## Calculated formation energy and density of states near the Fermi level for crystals that contain silicon

We ran PBE calculations in SIESTA 5.4.2 for 11 crystals that contain silicon. The table shows the resulting formation energy and density of states near the Fermi level. The column for mean atomic mass comes from the formula alone. These results say nothing about whether each crystal can actually be made. Some are known only from calculations.

```
crystal            formation energy (eV/atom)  DOS within 0.2 eV of the Fermi level (states/eV per atom)  mean atomic mass (u)
Si3Ge4Pb (P3m1)                         0.159                                                        0.1                 72.75
SiGe2Pb (R3m)                           0.231                                                        0.2                 95.14
KNaSi7 (P3m1)                           0.197                                                        0.2                 28.74
NbNiWSi6 (I4mm)                        -0.307                                                        0.2                 55.99
NiPdIr2Si4 (Pm)                        -0.601                                                        0.3                 82.74
NiPtSiGe (Pmc2_1)                      -0.405                                                        0.3                 88.62
ZrTi3Si3Ge (Pm)                        -0.755                                                        0.3                 48.96
VSi2 (I4/mmm)                          -0.424                                                        0.4                 35.70
Zr2TiVSi4 (Pmm2)                       -0.453                                                        0.6                 49.20
TiNiRuSi2 (I-4m2)                      -0.562                                                        0.6                 52.76
LaSi (Cmcm)                            -0.747                                                        0.7                 83.50
```

A higher formation energy mostly goes with a lower density of states near the Fermi level here. The tendency does not hold for Zr2TiVSi4 compared with ZrTi3Si3Ge. Zr2TiVSi4 has the higher formation energy, -0.453 eV/atom against -0.755 eV/atom. Its density of states near the Fermi level of 0.6 states/eV per atom is still higher than the 0.3 states/eV per atom of ZrTi3Si3Ge. The 3 crystals that contain titanium have a mean formation energy of -0.590 eV/atom. The others average -0.237 eV/atom.